The table below lists the mean nearest-neighbour distance, density and minimum direct gap of 14 crystals that contain tin, calculated with LDA in SIESTA. No calculation was needed for the mean atomic mass, which is obtained from the formula.

| crystal | structure | mean nearest-neighbour distance (Å) | density (g/cm³) | minimum direct gap (eV) | mean atomic mass (u) |
|---|---|---|---|---|---|
| Si7Ge4Sn | Cm | 2.389 | 3.86 | 0.21 | 50.5 |
| NaSnP | P6_3mc | 2.702 | 3.91 | 1.12 | 57.6 |
| SnS2 | R-3m | 2.583 | 4.52 | 0.80 | 60.9 |
| SnSO | P-4m2 | 2.215 | 5.19 | 0.42 | 55.6 |
| ZrSnSe3S | P3m1 | 2.649 | 5.57 | 0.84 | 79.8 |
| Mg2SnPb2S5 | R3m | 2.740 | 5.64 | 0.67 | 74.2 |
| MgSn5O6 | P4mm | 2.166 | 5.88 | 1.37 | 59.5 |
| ZnSn3O4 | Pmm2 | 2.102 | 6.04 | 1.65 | 60.7 |
| Ge4SnTe4Se | Cm | 2.802 | 6.35 | 0.34 | 99.9 |
| TiSn3O6 | P4/mmm | 2.108 | 6.67 | 1.26 | 50.0 |
| SnC | wurtzite | 2.171 | 6.87 | 1.26 | 65.4 |
| Sr2HfSnO6 | P4/m | 2.151 | 7.20 | 3.88 | 56.8 |
| Zr2SnPbO6 | P4/mmm | 2.223 | 7.23 | 1.99 | 60.4 |
| HfSn3O8 | P2/m | 2.058 | 7.59 | 1.47 | 55.2 |

At the top of the range for mean nearest-neighbour distance is Ge4SnTe4Se, with 2.802 Å. At the bottom is HfSn3O8, with 2.058 Å. As the minimum direct gap becomes larger, the mean nearest-neighbour distance mostly becomes smaller, with some exceptions. Compare Zr2SnPbO6 with TiSn3O6: Zr2SnPbO6 has the larger minimum direct gap (1.99 eV against 1.26 eV) but the larger mean nearest-neighbour distance (2.223 Å against 2.108 Å).

Calculations of this kind do not tell us whether all of these crystals can actually be made, and some of them exist only on paper.